Films that contain potassium: ionisation energy, surface energy and band gap

We calculated the ionisation energy, surface energy and band gap for 8 films that contain potassium using r2SCAN in VASP 6.6.1, and the results are gathered in the table.

```
crystal,crystal structure,film,ionisation energy (eV),surface energy (J/m²),band gap (eV)
KSnAs(10-10),P6_3mc,7.1 Å,3.2,0.58,0.5
RbKS3(100),Cmc2_1,14.7 Å,4.8,0.30,1.7
KH2N(100),P4_2/ncm,7.4 Å,3.4,0.16,2.5
KLaTiO4(100),P4/nmm,9.5 Å,4.6,0.94,3.0
KTcO4(001),I4_1/a,9.4 Å,7.9,0.20,3.8
K2HBrO(100),P2_1/m,12.6 Å,4.7,0.22,4.0
KCSN(010),Pbcm,16.4 Å,6.2,0.21,4.6
K2NaAlF6(110),Fm-3m,11.5 Å,7.9,0.60,6.4
```

By and large, the ionisation energy and the band gap rise together here: where the ionisation energy is higher, the band gap is usually larger too. RbKS3(100) runs against this trend. Its ionisation energy is higher than that of KLaTiO4(100) (4.8 eV against 4.6 eV), yet its band gap is smaller (1.7 eV against 3.0 eV).